Below are the maximum shift of a host atom, defect formation energy and outward shift of the neighbours of 9 point defects in crystals that contain carbon. None of these values is measured: each was calculated with MACE-MPA-0, using MACE.

<table>
<tr><th>crystal</th><th>crystal structure</th><th>defect</th><th>max. shift of a host atom (Å)</th><th>defect formation energy (eV)</th><th>mean outward shift of neighbours (Å)</th></tr>
<tr><td>Ge3C</td><td>R3m</td><td>Ge vacancy (next to 1 C), cell of 27 atoms</td><td>0.496</td><td>0.009</td><td>0.373</td></tr>
<tr><td>Nb3CN2</td><td>P-6m2</td><td>N-on-C antisite, cell of 24 atoms</td><td>0.026</td><td>-2.074</td><td>-0.002</td></tr>
<tr><td>TaC</td><td>I4/mmm</td><td>Ta vacancy, −1.6% biaxial strain in the (001) plane, cell of 31 atoms</td><td>0.048</td><td>2.353</td><td>0.026</td></tr>
<tr><td>Zr4WC5</td><td>R-3m</td><td>C vacancy (site 3 of 3), cell of 29 atoms</td><td>0.253</td><td>-0.319</td><td>0.163</td></tr>
<tr><td>ZrC</td><td>rock salt</td><td>Zr vacancy, cell of 53 atoms</td><td>0.113</td><td>8.107</td><td>0.113</td></tr>
<tr><td>CrW3C2N2</td><td>Fmm2</td><td>Cr-on-W antisite (next to 4 C and 2 N), −2.4% biaxial strain in the (001) plane, cell of 24 atoms</td><td>0.064</td><td>-0.532</td><td>-0.050</td></tr>
<tr><td>Si2Ge3C3</td><td>P3m1</td><td>Ge-on-Si antisite (site 1 of 2), cell of 32 atoms</td><td>0.131</td><td>0.375</td><td>0.011</td></tr>
<tr><td>GeC</td><td>R3m</td><td>Ge vacancy (site 4 of 5), cell of 29 atoms</td><td>0.273</td><td>4.849</td><td>0.259</td></tr>
<tr><td>Si3C3N8</td><td>Pm</td><td>Si-on-C antisite (site 1 of 3), cell of 42 atoms</td><td>0.203</td><td>-3.607</td><td>0.184</td></tr>
</table>

The largest maximum shift of a host atom here is that of the Ge vacancy in Ge3C, 0.496 Å, and the smallest is found for the N-on-C antisite in Nb3CN2, 0.026 Å. If the crystals are compared in pairs, the one with the larger maximum shift of a host atom usually also has the larger outward shift of the neighbours. The trend does not hold everywhere. Compare the C vacancy in Zr4WC5 and the Si-on-C antisite in Si3C3N8, with a maximum shift of a host atom of 0.253 Å and 0.203 Å respectively. Although the C vacancy in Zr4WC5 has the larger maximum shift of a host atom, its outward shift of the neighbours of 0.163 Å is smaller than the 0.184 Å found for the Si-on-C antisite in Si3C3N8. For the 3 crystals that contain germanium, the mean maximum shift of a host atom comes to 0.300 Å. For all other crystals it is 0.118 Å. All defects are neutral, and their energies refer to atoms exchanged with the pure elements.